Crystals of space group P2/m that contain nitrogen: lattice parameter b, lattice parameter a and density

Calculations with MACE-MPA-0, run in MACE, supplied the lattice parameter b, lattice parameter a and density of the 14 crystals of space group P2/m that contain nitrogen collected in the table below.

```
crystal     b (Å)  a (Å)  density (g/cm³)
Ti6CN5       3.01   5.20              5.3
WMo7N8       2.83   4.90             10.1
ZrHf2TiN4    3.19   5.50             10.1
Ga5InN6      3.00   5.64              7.1
Y2ScInN4     3.38   5.79              6.1
ScAl5In2N8   3.04   5.27              5.4
Zr3Hf5N8     3.22   5.60             11.2
ZrNb2MoN4    2.99   5.16              8.0
Sc5AlN6      3.15   5.45              4.2
HfNb2MoN4    2.98   5.15              9.7
ZrTi2VC2N2   3.09   5.36              5.8
Zr2CrMo5N8   2.92   5.08              8.2
YScIn2N4     3.37   5.67              6.7
ZrTi2N3      3.10   5.37              6.0
```

The lattice parameter b spans a range from 2.83 Å for WMo7N8 up to 3.38 Å for Y2ScInN4. Broadly speaking, a larger lattice parameter a goes hand in hand with a larger lattice parameter b in this table. The trend does not always hold. Ga5InN6 has a larger lattice parameter a than ZrTi2N3 (5.64 Å against 5.37 Å), yet its lattice parameter b is smaller: 3.00 Å compared with 3.10 Å. Taken as a group, the 4 crystals that contain molybdenum reach an average lattice parameter b of 2.93 Å, whereas the rest average 3.15 Å.